Below are 8 hafnium vacancies. Their outward shift of the neighbours, defect formation energy and maximum shift of a host atom come from SevenNet-l3i5 calculations carried out in SevenNet 0.13.0.

```
crystal    crystal structure                                                                  defect  mean outward shift of neighbours (Å)  defect formation energy (eV)  max. shift of a host atom (Å)
HfB2                  P6/mmm                                            Hf vacancy, cell of 23 atoms                                   0.0                           1.1                          0.020
ZrHfN2                 P-6m2  Hf vacancy, −1.2% biaxial strain in the (0001) plane, cell of 35 atoms                                   0.1                           3.7                          0.106
Hf2TaC3               I4/mmm                                            Hf vacancy, cell of 29 atoms                                   0.1                           7.0                          0.123
Hf4Al2CN               P-3m1                              Hf vacancy (next to 3 N), cell of 31 atoms                                   0.1                           3.1                          0.135
Zr2HfN3               I4/mmm                                            Hf vacancy, cell of 29 atoms                                   0.2                           2.5                          0.169
Hf3NbO8                 Pmm2                              Hf vacancy (site 1 of 2), cell of 23 atoms                                   0.2                           9.7                          0.565
HfTiO4                  P2_1                                            Hf vacancy, cell of 23 atoms                                   0.3                          14.6                          1.116
HfTiPb2O6               P4mm                                            Hf vacancy, cell of 39 atoms                                   0.2                          13.1                          1.656
```

A higher defect formation energy tends to go with a larger maximum shift of a host atom in this table. The Hf vacancy in ZrHfN2 and the Hf vacancy in Zr2HfN3 go against this tendency: the Hf vacancy in ZrHfN2 has the higher defect formation energy (3.7 eV against 2.5 eV), yet its maximum shift of a host atom, 0.106 Å, is smaller than that of the Hf vacancy in Zr2HfN3, 0.169 Å. Among these crystals, the Hf vacancy in HfB2 has the lowest defect formation energy, 1.1 eV, while that of the Hf vacancy in HfTiO4 is highest, 14.6 eV.